Listed below are 6 crystals of three elements with their reflectance at 589 nm, extinction coefficient at 589 nm, onset of strong absorption and band gap, as computed with mTASK in VASP 6.6.1. The crystal structures were relaxed beforehand with r2SCAN, a different method from the one used for these values.

| crystal | reflectance at 589 nm (%) | extinction coefficient at 589 nm | onset of absorption above 10 per μm (eV) | band gap (eV) |
|---|---|---|---|---|
| CdSnP2 (P-4m2) | 28.30 | 0.49 | 2.08 | 0.97 |
| CdGeP2 (P-4m2) | 25.76 | 0.32 | 2.43 | 0.62 |
| CdSiP2 (P-4m2) | 23.89 | 0.16 | 3.46 | 1.29 |
| CsPbI3 (Cmcm) | 11.05 | 0.00 | 3.87 | 3.71 |
| ZnGeO3 (R3c) | 9.71 | 0.00 | 5.02 | 3.19 |
| ZnSiO3 (R3c) | 7.59 | 0.00 | 7.38 | 5.72 |

- The highest and lowest values of the reflectance at 589 nm are those of CdSnP2 (28.30 %) and ZnSiO3 (7.59 %).
- The order of the crystals by onset of strong absorption is the exact reverse of their order by reflectance at 589 nm, without exception.
- The 3 crystals that contain cadmium have a mean reflectance at 589 nm of 25.98 %, the others a mean of 9.45 %.